Calculated band gap and ionisation energy for films that contain indium

Using GPAW at the LDA level, we calculated the band gap and ionisation energy of 11 films that contain indium. The values are listed below. Structural relaxation was done beforehand, with r2SCAN.

| crystal | crystal structure | film | band gap (eV) | ionisation energy (eV) |
|---|---|---|---|---|
| AlIn2Sb3(11-20) | P3m1 | 9.1 Å | 0.86 | 4.763 |
| GaIn2SbAs2(010) | Imm2 | 19.3 Å | 0.25 | 4.670 |
| InI(100) | Cmcm | 9.5 Å | 1.77 | 5.400 |
| Ga2InSbAs2(11-20) | P3m1 | 4.3 Å | 1.33 | 5.334 |
| InBiS2(010) | P2_1/m | 11.1 Å | 0.32 | 5.247 |
| InAlSb2(11-20) | P3m1 | 8.9 Å | 1.02 | 5.131 |
| AlGa2InP4(010) | Cm | 9.8 Å | 1.49 | 5.627 |
| Ga3In3Sb2As4(010) | Cm | 12.8 Å | 0.48 | 4.702 |
| Al2InSb3(010) | Imm2 | 13.3 Å | 0.65 | 4.749 |
| InAs(110) | zinc blende | 17.2 Å | 0.33 | 4.926 |
| InCl(100) | Cmcm | 8.6 Å | 1.74 | 5.494 |

As the band gap becomes larger, the ionisation energy mostly becomes higher too, with some exceptions. Compare AlIn2Sb3(11-20) with InBiS2(010): AlIn2Sb3(11-20) has the larger band gap (0.86 eV against 0.32 eV) but the lower ionisation energy (4.763 eV against 5.247 eV). A further exception is InI(100) compared with AlGa2InP4(010): InI(100) has the larger band gap (1.77 eV against 1.49 eV), yet its ionisation energy is lower (5.400 eV against 5.627 eV). Of the crystals in the table, AlGa2InP4(010) has the highest ionisation energy (5.627 eV) and GaIn2SbAs2(010) the lowest ionisation energy (4.670 eV).